Listed here are 7 films with (110) faces with their band gap, ionisation energy and electron affinity. The values were calculated with PBEsol, using Quantum ESPRESSO. The calculations start from structures relaxed beforehand with r2SCAN.

```
crystal	crystal structure	film	band gap (eV)	ionisation energy (eV)	electron affinity (eV)
BeS(110)	zinc blende	5.2 Å	2.124	6.5	4.366
AlSb(110)	zinc blende	11.0 Å	0.544	4.9	4.336
AlAs(110)	zinc blende	8.1 Å	1.125	5.4	4.259
NaNO2(110)	Imm2	15.2 Å	2.341	5.7	3.329
SrC2(110)	I4/mmm	11.6 Å	1.601	4.6	3.032
SiO2(110)	C222_1	4.4 Å	5.618	8.4	2.753
NaH(110)	rock salt	8.5 Å	2.576	4.0	1.413
```

The electron affinity and the band gap broadly move in opposite directions: where the former is larger, the latter is usually smaller. The tendency does not hold for BeS(110) and AlAs(110). With an electron affinity of 4.366 eV, BeS(110) exceeds AlAs(110) (4.259 eV), while its band gap of 2.124 eV is larger than the 1.125 eV of AlAs(110). At one end of the range stands SiO2(110), with a band gap of 5.618 eV. At the other stands AlSb(110), with 0.544 eV.